The table lists the mean nearest-neighbour distance, density of states near the Fermi level and density of 8 crystals of space group Imm2 that contain carbon. All values were calculated with PBE in the unnamed plane-wave code.

```
crystal     mean nearest-neighbour distance (Å)  DOS within 0.2 eV of the Fermi level (states/eV per atom)  density (g/cm³)
Hf2TiCN2                                  2.218                                                       0.32            10.82
Ti3WCN                                    2.052                                                       0.43             7.59
ZrSi2SnC2                                 2.089                                                       0.52             5.06
TaSi4Ge4C                                 2.278                                                       0.40             5.00
Si2GeSnC2                                 2.032                                                       0.28             4.87
Si3Ge4Sn2C                                2.366                                                       0.12             4.71
ZrSi4Ge4C                                 2.282                                                       0.31             4.12
SiC                                       1.854                                                       0.14             3.11
```

The highest density belongs to Hf2TiCN2, at 10.82 g/cm³. The lowest density belongs to SiC, at 3.11 g/cm³. In most cases a higher density goes with a higher density of states near the Fermi level. This is a tendency, not a law. Not every pair fits. For Hf2TiCN2 the density is 10.82 g/cm³ and the density of states near the Fermi level is 0.32 states/eV per atom. For ZrSi2SnC2 they are 5.06 g/cm³ and 0.52 states/eV per atom. The density of states near the Fermi level of Hf2TiCN2 is lower, although its density is higher.